Below, elastic constant C44 and shear modulus for 18 crystals of space group F-43m. All of it was calculated in MACE 0.3.16 at the MACE-MPA-0+D3(BJ) level.

```
crystal    C44 (GPa)  shear modulus (GPa)
ZnTeO4           8.1                    6
AlInBi2         13.5                    9
ZnSO4           14.0                    9
ZrSiO4          19.2                   15
SnSiO4          40.6                   25
TiSiO4          35.9                   26
SrMgFeH6        18.2                   28
ZnIn4CdO8       61.5                   49
Sc4ZnCdO8       79.2                   59
ZnGa4CdO8       88.5                   60
SiCO4          103.2                   70
MgAl4CdO8      113.9                   75
ZnAl4CdO8      113.7                   77
TiMnIrGe       119.6                   87
Mg4TiSiO8      100.9                   94
MgZnAl4O8      138.2                  101
Mg4SiGeO8      116.1                  106
BaTaSbO6        93.6                  110
```

As the shear modulus goes up, the elastic constant C44 mostly goes up with it. Take BaTaSbO6 and MgAl4CdO8: the shear modulus is higher for BaTaSbO6 (110 GPa against 75 GPa), but the elastic constant C44 is lower (93.6 GPa against 113.9 GPa). Down one group, ZnAl4CdO8 77 GPa, ZnGa4CdO8 60 GPa, ZnIn4CdO8 49 GPa, the shear modulus decreases each time.